## The volume per atom and density of crystals that contain sulfur

For 6 crystals that contain sulfur we tabulate the volume per atom and density. These are computed results, obtained with PBEsol+D4 using GPAW 26.7.0. The mean atomic mass in the table is not a calculated result. It follows directly from the chemical formula.

```
crystal    structure  mean atomic mass (u)  volume per atom (Å³)  density (g/cm³)
HfS2       CdI2 type                  80.9                  21.1            6.352
ZnS      zinc blende                  48.7                  18.8            4.310
SnSeS           P3m1                  76.6                  23.0            5.539
MgCdS2        P4/mmm                  50.2                  18.3            4.546
TaSeS           P3m1                  97.3                  19.1            8.453
ScS        rock salt                  38.5                  16.7            3.829
```

For the density, the extremes are TaSeS (8.453 g/cm³) and ScS (3.829 g/cm³), the former being the highest and the latter the lowest. The order by mean atomic mass and the order by density are identical for every crystal in the table.